# Calculated lattice parameter a and formation energy of crystals of space group Pm-3m that contain oxygen

For 16 crystals of space group Pm-3m that contain oxygen, the lattice parameter a and formation energy were determined by calculation. The method was r2SCAN and the code was VASP 6.6.1.

| crystal | a (Å) | formation energy (eV/atom) |
|---|---|---|
| SrPb3O4 | 5.2031 | -1.5718 |
| Sr3SiO | 5.0422 | -1.4866 |
| Hf3TiO8 | 4.9823 | -3.6343 |
| SrCd3O4 | 4.8371 | -1.6613 |
| Ca3ZnO | 4.8142 | -1.3420 |
| BaMg3O4 | 4.7652 | -2.2552 |
| Cd3SiO | 4.5583 | 0.0107 |
| Zn3SnO | 4.2796 | -0.1477 |
| Sc3GaO | 4.3471 | -1.6594 |
| MgCu3O4 | 4.1913 | -1.2370 |
| Mg3FeO4 | 4.2231 | -2.5514 |
| Hf3GeO8 | 4.9810 | -3.0920 |
| Na3AgO | 4.5865 | -0.7484 |
| Li3BrO | 3.9560 | -1.9050 |
| Sc3InO | 4.4433 | -1.6365 |
| Ba3ZnO | 5.4556 | -1.1487 |

Values of the formation energy range from -3.6343 eV/atom for Hf3TiO8 to 0.0107 eV/atom for Cd3SiO. For the crystals listed, knowledge of the formation energy gives little indication of the lattice parameter a. A mean formation energy of -0.8795 eV/atom is obtained for the 3 crystals that contain zinc, as opposed to -1.8022 eV/atom for the rest of the set.